Exercise: effective electron mass and minimum direct gap of crystals that contain molybdenum

The effective electron mass and minimum direct gap of 9 crystals that contain molybdenum are given below. These values come from calculations with PBE in CP2K 2026.2.

```
crystal,structure,electron mass (mₑ),minimum direct gap (eV)
WMoO6,P4/n,0.2,0.5
WMo2TeO12,I4mm,0.4,0.9
WMoO6,Amm2,0.5,1.5
HfAg2MoO6,R-3,0.5,1.0
Ga2MoO6,P4_2/mnm,0.6,0.5
Li2MoSnO6,R3,0.9,2.4
Li3AlMo2As2O14,P-1,2.4,2.7
Li3GaMo2As2O14,P-1,2.4,2.8
Li3InMo2As2O14,P-1,3.1,2.8
```

There is a general trend between the minimum direct gap and the effective electron mass. It is not strict, but a larger minimum direct gap mostly means a larger effective electron mass. WMo2TeO12 and Ga2MoO6 run against this tendency. Although WMo2TeO12 has the larger minimum direct gap (0.9 eV, compared with 0.5 eV for Ga2MoO6), its effective electron mass of 0.4 mₑ is smaller than the 0.6 mₑ of Ga2MoO6. The mean minimum direct gap depends on the group. It is 2.7 eV for the 4 crystals that contain lithium. It is 0.9 eV for those that do not.

We should keep one limit in mind. The calculations say nothing about whether each crystal can be made. Some are purely theoretical.